**Crystals that contain selenium, computed band gap, density and mean nearest-neighbour distance**

The table holds calculated band gap, density and mean nearest-neighbour distance of 7 crystals that contain selenium. Method: optB88-vdW+U. Program: VASP. No calculation is needed for the mean atomic mass. The formula gives it.

| crystal | band gap (eV) | mean atomic mass (u) | density (g/cm³) | mean nearest-neighbour distance (Å) |
|---|---|---|---|---|
| Zn2Hg2Te2SeS | 0.000 | 112.27 | 6.5 | 2.5287 |
| Zn2Pb2Te2SeS | 0.580 | 113.92 | 5.7 | 2.6026 |
| Zn3HgSeS3 | 0.853 | 71.49 | 5.4 | 2.3708 |
| Zn2Cd2Te2SeS | 0.592 | 90.23 | 5.3 | 2.5217 |
| Zn2Be2Te2SeS | 1.109 | 64.38 | 4.8 | 2.3842 |
| Zn3CdSeS3 | 1.546 | 60.46 | 4.6 | 2.3680 |
| MgZn3SeS3 | 1.957 | 49.45 | 3.9 | 2.3565 |

- Where the density is higher, the band gap is mostly smaller.
- Zn3HgSeS3 does not follow this. Its density is higher than that of Zn2Cd2Te2SeS, 5.4 g/cm³ against 5.3 g/cm³. Yet its band gap is larger: 0.853 eV against 0.592 eV.
- The crystals that contain tellurium number 4. Their density is 5.6 g/cm³ on average, against 4.6 g/cm³ for the others.
- Zn2Hg2Te2SeS has the highest density in the table, 6.5 g/cm³. The lowest density belongs to MgZn3SeS3, with 3.9 g/cm³.